Table entries give the minimum direct gaps for 10 crystals of space group P3m1. These values come from LDA calculations carried out in PySCF 2.15.1. Before these calculations, all structures were relaxed with rVV10. Mean atomic masses are taken from the formula of each crystal.

```
crystal     mean atomic mass (u)  minimum direct gap (eV)
GeBi3SbTe7                   143                    0.307
GeBiSb3Te7                   128                    0.180
WMo3Te4Se4                   108                    0.899
ScGe2SbTe5                   106                    0.455
W4TeS7                        91                    0.858
WMo3Se6S2                     84                    0.663
ScGe2SbSe5                    79                    0.649
GeBiSb3S7                     73                    0.337
InGeSb3S7                     65                    0.468
ScGeSb3S7                     59                    0.621
```

The minimum direct gap ranges from 0.180 eV for GeBiSb3Te7 to 0.899 eV for WMo3Te4Se4. The mean atomic mass does not follow the minimum direct gap in any evident way. A mean minimum direct gap of 0.275 eV is found for the 3 crystals that contain bismuth. The rest of the table gives a mean of 0.659 eV.